# Density of states near the Fermi level and mean nearest-neighbour distance in films with (11-20) faces

The following table contains calculated density of states near the Fermi level and mean nearest-neighbour distance for 10 films with (11-20) faces. The calculations used PBEsol as implemented in GPAW.

\begin{tabular}{lrrrr}
\hline
crystal & crystal structure & film & DOS within 0.2 eV of the Fermi level (states/eV per atom) & mean nearest-neighbour distance (Å) \\
\hline
Sc2Al3B10(11-20) & – & 8 Å, Sc at the surface & 0.249 & 1.899 \\
TaB2(11-20) & – & 9 Å, Ta at the surface & 0.281 & 1.978 \\
YB2(11-20) & P6/mmm & 6.5 Å & 0.612 & 1.996 \\
TaNbC(11-20) & P3m1 & 4.7 Å & 0.809 & 2.091 \\
BeGeAs2(11-20) & R3m & 5.7 Å & 0.278 & 2.279 \\
NiIrSi4(11-20) & R-3m & 5.9 Å & 0.506 & 2.326 \\
ZrHfSe4(11-20) & R-3m & 7.4 Å & 0.261 & 2.624 \\
K2Sn2TeC(11-20) & P3m1 & 3.8 Å & 0.655 & 2.720 \\
BaSi2(11-20) & – & 10 Å, Ba at the surface & 0.323 & 2.723 \\
CdAu(11-20) & WC type & 9.1 Å & 0.329 & 2.788 \\
\hline
\end{tabular}

Among the crystals listed, the mean nearest-neighbour distance gives no clear indication of the density of states near the Fermi level.